**Debye temperature, mean nearest-neighbour distance and elastic constant C11 across a set of crystals of space group R3m**

Each row of the table is one of 7 crystals of space group R3m, and the columns give the Debye temperature, mean nearest-neighbour distance and elastic constant C11. These values were obtained by calculation with MACE-MPA-0 in MACE.

```
crystal,elastic Debye temperature (K),mean nearest-neighbour distance (Å),C11 (GPa)
SnSb7,133.52,2.9237,65.28
CsScPBr,209.95,2.9533,52.90
Al6InSb5P2,269.88,2.5738,92.94
AlGa4As5,307.22,2.4807,123.09
Ga2CdO4,359.46,1.9706,203.72
Cr3PO7,422.30,1.7499,155.70
NbSiC2,540.13,1.9834,252.89
```

As a rough rule, crystals with a higher elastic constant C11 tend to have a smaller mean nearest-neighbour distance. Not every pair follows this rule. NbSiC2 has a higher elastic constant C11 than Cr3PO7 (252.89 GPa against 155.70 GPa), yet its mean nearest-neighbour distance is larger: 1.9834 Å against 1.7499 Å. The largest mean nearest-neighbour distance belongs to CsScPBr (2.9533 Å), the smallest to Cr3PO7 (1.7499 Å).